This table holds calculated heat capacity at 300 K, basal-plane lattice thermal conductivity at 300 K, density and elastic constant C13 for 7 crystals of two elements. The method was PET-OMAD-S, and the program UPET 0.3.1.

```
crystal  structure  isobaric heat capacity at 300 K (J/(K·mol of atoms))  basal-plane lattice thermal conductivity at 300 K (W/(m K))  density (g/cm³)  C13 (GPa)
SiC       wurtzite                                                 13.65                                                       506.79              3.2         39
BeO       P4_2/mnm                                                 13.31                                                       146.94              2.9        118
SiO2        rutile                                                 14.28                                                        65.34              4.2        180
SnO2        rutile                                                 18.96                                                        30.75              6.8        136
SiO2         I-42d                                                 15.30                                                        10.93              2.2         13
GeTe           R3m                                                 24.61                                                         6.10              6.4         28
Y2O3         P-3m1                                                 20.70                                                         5.05              5.7         99
```

In general, the heat capacity at 300 K is lower where the basal-plane lattice thermal conductivity at 300 K is higher. SiC and BeO do not follow the tendency. The basal-plane lattice thermal conductivity at 300 K is 506.79 W/(m K) for SiC and 146.94 W/(m K) for BeO, so higher for SiC, while the heat capacity at 300 K of SiC (13.65 J/(K·mol of atoms)) is higher than that of BeO (13.31 J/(K·mol of atoms)). The highest basal-plane lattice thermal conductivity at 300 K in the table is that of SiC, at 506.79 W/(m K), and the lowest is that of Y2O3, at 5.05 W/(m K).